We calculated minimum direct gaps for 14 crystals of space group I4/mmm. The method was WC and the program was FLEUR. The results are collected in the table below. These results rest on structures relaxed with r2SCAN, which is another method than the one used here. Keep in mind that the mean atomic mass is fixed by the formula. It is not an outcome of the calculations.

| crystal | mean atomic mass (u) | minimum direct gap (eV) |
|---|---|---|
| Bi2SeO2 | 105.79 | 1.3 |
| Tl2CdCl4 | 94.71 | 2.8 |
| Sr2ZnAs2 | 78.09 | 0.6 |
| Ag4WO4 | 75.48 | 0.9 |
| Ba2SnO4 | 65.34 | 3.1 |
| Ba2ZrO4 | 61.41 | 3.2 |
| Sr2ZnP2 | 60.51 | 0.9 |
| Sr2ZnN2 | 53.73 | 0.7 |
| Zr2HfO6 | 50.77 | 3.6 |
| Sr2TiO4 | 41.01 | 2.2 |
| Zr2TiO6 | 36.26 | 1.5 |
| Si | 28.09 | 0.3 |
| Mg4ZnO5 | 24.26 | 3.7 |
| CaO2 | 24.03 | 3.0 |

The mean atomic mass and the minimum direct gap show no clear relation in this table. Compare Ba2ZrO4 with Sr2ZnP2. With a mean atomic mass of 61.41 u and 60.51 u, the two are close. With a minimum direct gap of 3.2 eV and 0.9 eV, they are not.